**Crystals that contain platinum: net spin moment per atom and formation energy**

Each row holds one of 9 crystals that contain platinum, together with its net spin moment per atom and formation energy. The values come from PBE+U calculations run in VASP.

```
crystal      structure  net moment per atom (μB)  formation energy (eV/atom)
Eu4MgPt          F-43m                      4.92                      -0.414
GdPtGe            Pnma                      2.39                      -1.073
EuNiPt2Ge2    P6_3/mmc                      1.19                      -0.633
Ca2GdPt3As3     I4_1md                      0.79                      -1.066
GdPt4Ge12         Im-3                      0.42                      -0.350
Fe6PtO8           C2/m                      0.00                      -1.279
GdPt3Ru3As4      P-6m2                      0.00                      -0.395
CsNiPtF5          Imma                      0.00                      -2.177
Eu2Ga10Pt       I4/mmm                      0.00                      -0.474
```

Between formation energy and net spin moment per atom there is no evident trend across the listed crystals.

These results say nothing about whether each crystal can be made. A number of them exist only on paper.